We calculated the change in volume per atom and density of states near the Fermi level of 9 point defects in crystals that contain nickel with PBEsol, using VASP, and the results are collected in the following table.

| crystal | crystal structure | defect | change in volume (%) | DOS within 0.4 eV of the Fermi level (states/eV per atom) |
|---|---|---|---|---|
| NiSi | P2_13 | 6.25% Ga | 0.343 | 0.341 |
| ZnNi | P4/mmm | 6.25% Fe | 0.351 | 0.438 |
| MnNi2Sn | Heusler | 25% Sb | 0.041 | 0.627 |
| NbAlNi2 | Heusler | Mn-doped, cell of 32 atoms | -0.980 | 0.720 |
| Fe3Ni2 | P4/mmm | 16.7% Co | -0.440 | 0.959 |
| FeCoNiPt | P2/m | 25% Zn | 0.542 | 0.988 |
| Fe5Co2Ni3 | P4/mmm | 20% Zn | 1.224 | 1.033 |
| NiCu | R-3m | 6.25% Au | 1.851 | 1.186 |
| Ni2Pd | Immm | 10% Pt | 2.841 | 1.486 |

Among the crystals considered, Ni2Pd with 10% Pt has the largest change in volume per atom (2.841 %) and Mn-doped NbAlNi2 the smallest (-0.980 %). In general, a larger change in volume per atom is accompanied by a higher density of states near the Fermi level. One departure from the trend involves NiSi with 6.25% Ga and Mn-doped NbAlNi2: NiSi with 6.25% Ga has the larger change in volume per atom of the two (0.343 % versus -0.980 %) but the lower density of states near the Fermi level (0.341 states/eV per atom versus 0.720 states/eV per atom).